### Computed longitudinal speed of sound and formation energy for selected crystals of space group C2 that contain phosphorus

Using the unnamed code with PBE, the longitudinal speed of sound and formation energy were calculated for each of 9 crystals of space group C2 that contain phosphorus, and the table records the results.

```
crystal	longitudinal speed of sound (km/s)	formation energy (eV/atom)
Cd2Sn2AsP3	4.3	-0.1249
Cd2Sn2As3P	3.9	-0.1305
Zn2Ge2As3P	4.9	-0.1782
Zn2Ge2AsP3	5.5	-0.2116
Ga6Sb2AsP3	4.9	-0.2715
Ta4As3P	5.2	-0.6345
Ta4AsP3	5.6	-0.8442
Ta3NbP4	6.0	-0.9843
TaNb3P4	6.8	-1.0239
```

Of all entries, Cd2Sn2AsP3 had the highest formation energy (−0.1249 eV/atom) and TaNb3P4 the lowest formation energy (−1.0239 eV/atom). When the crystals were compared by formation energy and by longitudinal speed of sound, a higher formation energy was mostly matched by a lower longitudinal speed of sound.

One exception was Cd2Sn2AsP3. Its formation energy of −0.1249 eV/atom was higher than the −0.1305 eV/atom of Cd2Sn2As3P, but its longitudinal speed of sound of 4.3 km/s was higher than the 3.9 km/s of Cd2Sn2As3P. We split the table into the 4 crystals that contain tantalum and the others. The mean formation energy was −0.8717 eV/atom for the first group and −0.1833 eV/atom for the second.